# Table of density, effective electron mass and minimum direct gap across crystals of two elements

This memo covers 10 crystals of two elements. Their density, effective electron mass and minimum direct gap come from rev-vdW-DF2 calculations run in VASP and are given in the table that follows.

```
crystal          density (g/cm³)  electron mass (mₑ)  minimum direct gap (eV)
PF5 (P6_3/mmc)              2.67                 0.7                      7.1
SBr (Aea2)                  3.33                 2.7                      1.8
AlSe (C2/m)                 3.42                 0.4                      2.1
ZnCl2 (R-3m)                3.55                 0.4                      4.1
SbF5 (P6_3/mmc)             3.63                 0.8                      3.9
As2O3 (Fd-3m)               4.03                 1.1                      4.1
SnF4 (I4/mmm)               4.84                 0.6                      3.3
TeI4 (I4_1/amd)             5.06                 1.1                      1.4
SnO2 (P6_3mc)               6.32                 0.2                      1.5
AuBr (P4_2/ncm)             8.35                 0.6                      1.4
```

The highest density in the table belongs to AuBr, and the lowest density belongs to PF5. Sorting by minimum direct gap and by density gives broadly opposite orders, since crystals with a larger minimum direct gap tend to have a lower density. A counterexample: As2O3 (minimum direct gap 4.1 eV, density 4.03 g/cm³) and SBr (minimum direct gap 1.8 eV, density 3.33 g/cm³). The minimum direct gap of As2O3 is larger, yet its density is higher.